The following table contains band gaps for 17 crystals that contain molybdenum. The values were calculated with the unnamed plane-wave code at the HSEsol level. The crystal structures were relaxed beforehand with PBE+D3(BJ). Unlike the other values, the mean atomic mass follows from the chemical formula.

| crystal | mean atomic mass (u) | band gap (eV) |
|---|---|---|
| VMo2SnS8 (P-6m2) | 52 | 0.0 |
| V2Mo2O11 (R-3m) | 31 | 1.7 |
| W2Mo2SeS7 (Pm) | 72 | 1.3 |
| Pt2Mo2TeSe4S3 (P3m1) | 93 | 0.0 |
| Mo2Se3S (P-6m2) | 77 | 0.8 |
| MoTeS (P6_3mc) | 85 | 0.8 |
| Nb2Mo2O11 (R-3m) | 37 | 3.4 |
| VMoTeS3 (P3m1) | 62 | 0.0 |
| W3MoSe12 (P4) | 100 | 0.6 |
| MoS2 (R3m) | 53 | 1.3 |
| CrMoO6 (Pm) | 30 | 3.3 |
| Mo4Te3Se2S3 (Cm) | 85 | 1.0 |
| Ta2Mo2O11 (R-3m) | 49 | 3.9 |
| CrMoSO5 (Pm) | 33 | 2.2 |
| MoTeS (R3m) | 85 | 0.7 |
| WMoS4 (C2/m) | 68 | 1.3 |
| WMoO4 (Cm) | 57 | 1.4 |

A steady rise of the band gap is observed down the group in the series V2Mo2O11 1.7 eV, Nb2Mo2O11 3.4 eV, Ta2Mo2O11 3.9 eV, in which only one element is changed. The mean atomic mass is mostly lower where the band gap is larger. Against this trend, the mean atomic mass of Mo4Te3Se2S3 (85 u) is higher than that of VMo2SnS8 (52 u), even though the band gap of Mo4Te3Se2S3 (1.0 eV) is larger than that of VMo2SnS8 (0.0 eV). For MoTeS (P6_3mc) relative to VMoTeS3, too, the tendency is not observed. With 0.8 eV against 0.0 eV, the band gap of MoTeS (P6_3mc) is larger, whereas its mean atomic mass of 85 u is higher than the value of 62 u found for VMoTeS3.